This table holds calculated density and volume per atom for 9 crystals of two elements. The method is RPBE+D3(BJ), and the program is the unnamed code. Mean atomic mass comes straight from the formula, not from the calculations.

```
crystal             mean atomic mass (u)  density (g/cm³)  volume per atom (Å³)
GaN (zinc blende)                  41.87              6.4                  10.8
BP (zinc blende)                   20.89              3.3                  10.6
AlAs (zinc blende)                 50.95              4.1                  20.8
TaRu (P4/mmm)                     141.01             16.9                  13.9
CaO (rock salt)                    28.04              3.9                  12.0
ZrB2 (P6/mmm)                      37.61              6.9                   9.1
CdO (rock salt)                    64.20              8.8                  12.1
LiF (CsCl type)                    12.97              3.0                   7.2
AlNi (CsCl type)                   42.84              6.9                  10.4
```

Crystals with a larger volume per atom mostly have a higher mean atomic mass too. CaO and AlNi go against this. CaO has the larger volume per atom, 12.0 Å³ to 10.4 Å³, while its mean atomic mass of 28.04 u is lower than the 42.84 u of AlNi. The volume per atom ranges from 7.2 Å³ for LiF up to 20.8 Å³ for AlAs.